Point defects in crystals that contain sulfur compared by defect formation energy, maximum shift of a host atom and outward shift of the neighbours

The following table brings together 12 point defects in crystals that contain sulfur, with defect formation energy, maximum shift of a host atom and outward shift of the neighbours for each, as calculated with PET-OMat-S in the program UPET.

```
crystal        crystal structure                                             defect  defect formation energy (eV)  max. shift of a host atom (Å)  mean outward shift of neighbours (Å)
PbS                    rock salt                 S-on-Pb antisite, cell of 32 atoms                          1.69                          0.322                                 0.041
Mg2SeS                        Cm         Se vacancy (site 2 of 3), cell of 35 atoms                          3.87                          0.401                                −0.296
Rb4Ni3Pd3S8                   C2  Ni-on-Pd antisite (site 3 of 3), cell of 36 atoms                          0.04                          0.148                                −0.136
ZnS                       P6_3mc          S vacancy (site 1 of 4), cell of 47 atoms                          3.59                          0.500                                −0.236
Cd3HgSeS3                   P3m1         Cd vacancy (site 1 of 3), cell of 31 atoms                          3.65                          0.154                                −0.020
Sn4Se3S5                     R3m                 S-on-Se antisite, cell of 24 atoms                         −0.04                          0.028                                −0.013
SiS2                       I-42d                       Si vacancy, cell of 23 atoms                          4.75                          0.860                                −0.529
Cd2SeS                     P-4m2                       Cd vacancy, cell of 31 atoms                          3.55                          0.275                                −0.139
SrS                    rock salt                       Sr vacancy, cell of 31 atoms                          2.71                          0.131                                 0.131
Pb4SeS3                     R-3m                       Se vacancy, cell of 31 atoms                          2.29                          0.210                                −0.066
ZnCd2Hg3Te3S3                 Cm  Te-on-Hg antisite (site 2 of 2), cell of 36 atoms                          1.37                          0.161                                 0.086
Mg4TeSeS2                   Cmmm                        S vacancy, cell of 31 atoms                          3.99                          0.403                                 0.316
```

- The S-on-Se antisite in Sn4Se3S5 has the lowest defect formation energy in the table (−0.04 eV), and the Si vacancy in SiS2 the highest (4.75 eV).
- As a rule, crystals with a higher defect formation energy here also have a larger maximum shift of a host atom, though the pattern is not without exceptions.
- The trend does not always hold. The Cd vacancy in Cd3HgSeS3 has a higher defect formation energy than the S-on-Pb antisite in PbS (3.65 eV against 1.69 eV), yet its maximum shift of a host atom is smaller: 0.154 Å compared with 0.322 Å.
- A near tie in defect formation energy (3.59 eV for the S vacancy in ZnS, 3.65 eV for the Cd vacancy in Cd3HgSeS3) does not carry over to the maximum shift of a host atom, which is 0.500 Å for the S vacancy in ZnS and 0.154 Å for the Cd vacancy in Cd3HgSeS3.

All defects are taken as neutral, with energies given for atoms exchanged with the pure elements.